## Properties of films that contain nitrogen: mean nearest-neighbour distance and surface energy

Listed here are 11 films that contain nitrogen together with their mean nearest-neighbour distance and surface energy. All values were obtained from PET-MAD-S 1.6 calculations carried out in UPET 0.3.1.

```
crystal         crystal structure    film  mean nearest-neighbour distance (Å)  surface energy (J/m²)
AlBPN(010)                     Cm   7.7 Å                                1.742                   0.83
ScGaN2(010)                Pmc2_1  17.8 Å                                1.978                   1.86
AlN(110)                rock salt  21.5 Å                                1.983                   3.41
WMo3N2(010)                  Imm2   4.2 Å                                2.077                   2.21
TiNbCN(110)                P4/mmm   8.7 Å                                2.102                   1.35
WMoN2(100)                   Pnnm   9.8 Å                                2.107                   1.98
Sc2InN3(100)                 C2/m   9.6 Å                                2.175                   2.38
Zr3TiN2(010)                 Amm2  15.4 Å                                2.177                   2.30
Zr2HfN3(110)               I4/mmm   6.8 Å                                2.215                   1.45
ZrN(10-10)              NiAs type   8.2 Å                                2.242                   1.78
YSc2In2N5(010)               Imm2   4.6 Å                                2.252                   1.09
```

Within this set, the mean nearest-neighbour distance does not follow the surface energy in any recognizable way. Values of the surface energy extend from 3.41 J/m² in the case of AlN(110) to 0.83 J/m² in the case of AlBPN(010).